Calculated values (PBEsol, the unnamed code) of the shortest interatomic distances for 20 crystals that contain lanthanum follow. Unlike the other columns, the mean atomic mass needs no calculation beyond the formula.

```json
[
  {"crystal": "LaBr3 (ReO3 type)", "shortest distance (Å)": 2.901, "mean atomic mass (u)": 94.66},
  {"crystal": "LaIr2 (cubic Laves)", "shortest distance (Å)": 2.701, "mean atomic mass (u)": 174.45},
  {"crystal": "LaAs (rock salt)", "shortest distance (Å)": 3.055, "mean atomic mass (u)": 106.92},
  {"crystal": "LaN (zinc blende)", "shortest distance (Å)": 2.402, "mean atomic mass (u)": 76.46},
  {"crystal": "LaTeCl (P4/nmm)", "shortest distance (Å)": 2.980, "mean atomic mass (u)": 100.65},
  {"crystal": "La2CuO4 (Cmce)", "shortest distance (Å)": 1.898, "mean atomic mass (u)": 57.91},
  {"crystal": "LaN (P4/nmm)", "shortest distance (Å)": 2.558, "mean atomic mass (u)": 76.46},
  {"crystal": "La3Se4 (I-43d)", "shortest distance (Å)": 3.036, "mean atomic mass (u)": 104.66},
  {"crystal": "LaAlSi (I4_1md)", "shortest distance (Å)": 2.434, "mean atomic mass (u)": 64.66},
  {"crystal": "LaN (CsCl type)", "shortest distance (Å)": 2.706, "mean atomic mass (u)": 76.46},
  {"crystal": "LaAl2Ag3 (Cmmm)", "shortest distance (Å)": 2.711, "mean atomic mass (u)": 86.08},
  {"crystal": "La2WN4 (I4/mmm)", "shortest distance (Å)": 1.980, "mean atomic mass (u)": 73.96},
  {"crystal": "LaMnO3 (C2/c)", "shortest distance (Å)": 1.957, "mean atomic mass (u)": 48.37},
  {"crystal": "La2S3 (P-3m1)", "shortest distance (Å)": 2.778, "mean atomic mass (u)": 74.80},
  {"crystal": "LaFeO3 (cubic perovskite)", "shortest distance (Å)": 1.905, "mean atomic mass (u)": 48.55},
  {"crystal": "LaSbTe (P4/nmm)", "shortest distance (Å)": 3.085, "mean atomic mass (u)": 129.42},
  {"crystal": "LaReN3 (cubic perovskite)", "shortest distance (Å)": 1.961, "mean atomic mass (u)": 73.43},
  {"crystal": "LaCo5 (P6/mmm)", "shortest distance (Å)": 2.426, "mean atomic mass (u)": 72.26},
  {"crystal": "LaWN3 (R3c)", "shortest distance (Å)": 1.897, "mean atomic mass (u)": 72.95},
  {"crystal": "NaLaO2 (R-3m)", "shortest distance (Å)": 2.423, "mean atomic mass (u)": 48.47}
]
```

Of all entries, LaSbTe has the largest shortest interatomic distance, at 3.085 Å, and LaWN3 the smallest, at 1.897 Å. Shortest interatomic distance and mean atomic mass tend to rise together in this table.

Compare NaLaO2 with LaWN3: shortest interatomic distance 2.423 Å against 1.897 Å, mean atomic mass 48.47 u against 72.95 u. The shortest interatomic distance of NaLaO2 is larger, yet its mean atomic mass is lower. The 4 crystals that contain oxygen have a mean shortest interatomic distance of 2.046 Å, the others one of 2.601 Å.